## Calculated band gap, density and mean nearest-neighbour distance of crystals that contain gallium

For 10 crystals that contain gallium, the band gap, density and mean nearest-neighbour distance were calculated with r2SCAN, using VASP, and are collected in the table below. Unlike the other columns, the mean atomic mass comes from the formula alone and was not calculated.

```
crystal        structure  band gap (eV)  density (g/cm³)  mean nearest-neighbour distance (Å)  mean atomic mass (u)
Al3GaSe4           I-42m           0.00             4.07                                 2.56                 58.32
Mg4Ga2Ag2Se7S         Pm           2.14             4.28                                 2.44                 64.83
Ga2InP3           Cmc2_1           1.51             4.37                                 2.39                 57.86
GaAlN2             P-6m2           2.41             4.95                                 1.91                 31.18
GaIn5As5P             Cm           0.29             5.38                                 2.54                 87.45
Ga5BSb2N4           P3m1           0.00             5.92                                 1.97                 54.91
Ga4In2Sb3N3           Cm           0.00             6.27                                 2.19                 76.32
GaInTl2Se4         I-42m           0.97             6.79                                 2.69                113.65
AlGaBi4Sb6            Pm           0.00             7.13                                 2.84                138.60
HfGaNi2          Heusler           0.00            11.16                                 2.60                 91.40
```

Crystals with a larger mean nearest-neighbour distance tend to have a higher mean atomic mass as well, though not without exception. An exception can be seen in Al3GaSe4 and Ga4In2Sb3N3. With a mean nearest-neighbour distance of 2.56 Å against 2.19 Å, Al3GaSe4 has the larger mean nearest-neighbour distance, and still its mean atomic mass is lower: 58.32 u against 76.32 u for Ga4In2Sb3N3. Not all of these crystals are known to exist outside of calculations, and results of this kind do not decide whether they can be made.